Calculated maximum atomic spin moment and mean nearest-neighbour distance of crystals that contain strontium

For 12 crystals that contain strontium, the maximum atomic spin moment and mean nearest-neighbour distance were calculated with PBEsol, using the unnamed code, and are collected in the table below.

```
crystal      structure  max. spin moment of an atom (μB)  mean nearest-neighbour distance (Å)
Sr2FeClO3       P4/nmm                              3.20                                 2.24
Sr2Mn2ZnSn3       I4mm                              3.05                                 2.84
Sr2FeRuO6       P4/mmm                              2.80                                 2.06
SrMnTeO6          P312                              2.49                                 1.97
Sr2CrGeO6        P-3m1                              1.60                                 2.07
Sr2LaRuO6          R-3                              1.51                                 2.10
Sr2RuPbO6         I4/m                              1.24                                 2.10
Sr2RuSnO6         I4/m                              1.05                                 2.11
Sr2RuGeO6         I4/m                              1.01                                 2.04
Sr2CaRu3O9      P4/mmm                              0.89                                 2.10
Sr2VGeO6         P-3m1                              0.76                                 2.08
SrCoTeO           Cmcm                              0.67                                 2.23
```

Sorting the crystals by mean nearest-neighbour distance leaves the maximum atomic spin moment without any clear order, so the two appear unrelated in this set. Going down the group in the series Sr2RuGeO6 1.01 μB, Sr2RuSnO6 1.05 μB, Sr2RuPbO6 1.24 μB, the maximum atomic spin moment rises without interruption. The mean nearest-neighbour distance of Sr2FeRuO6 (2.06 Å) is close to that of Sr2VGeO6 (2.08 Å). Their maximum atomic spin moment, however, differs clearly, at 2.80 μB against 0.76 μB.

The calculations say nothing about whether all of these crystals can be made. Some of them have so far only been described on paper.